## Calculated defect formation energy and outward shift of the neighbours of aluminium vacancies in crystals that contain aluminium

This entry records calculated defect formation energy and outward shift of the neighbours for 9 aluminium vacancies in crystals that contain aluminium. All values were obtained with MACE-MPA-0 as implemented in MACE.

| crystal | crystal structure | defect | defect formation energy (eV) | mean outward shift of neighbours (Å) |
|---|---|---|---|---|
| Al2GaAs3 | P3m1 | Al vacancy (site 2 of 2), cell of 23 atoms | 3.36 | -0.25 |
| InAlSb2 | P-4m2 | Al vacancy, cell of 31 atoms | 1.30 | -0.23 |
| AlInAs2 | P-4m2 | Al vacancy, −2.4% biaxial strain in the (001) plane, cell of 31 atoms | 2.58 | -0.23 |
| TiTaAl4 | Amm2 | Al vacancy (site 1 of 4), cell of 35 atoms | 1.49 | -0.03 |
| CeAl2 | cubic Laves | Al vacancy, cell of 23 atoms | 1.12 | -0.03 |
| AlPt3 | P4/mbm | Al vacancy, cell of 31 atoms | 0.75 | -0.02 |
| NbAlCo2 | P4/mmm | Al vacancy, cell of 31 atoms | 3.33 | 0.01 |
| Al2PN | R-3m | Al vacancy, cell of 27 atoms | -0.76 | 0.04 |
| Ba2TaAlO6 | P4/mmm | Al vacancy, cell of 39 atoms | 8.50 | 0.25 |

The table does not suggest any clear connection between the defect formation energy and the outward shift of the neighbours. Although the defect formation energy is almost identical for the Al vacancy in Al2GaAs3 and the Al vacancy in NbAlCo2, at 3.36 eV and 3.33 eV, their outward shift of the neighbours differs markedly: -0.25 Å against 0.01 Å. The energies listed are those of neutral defects, referenced to atoms exchanged with the pure elements.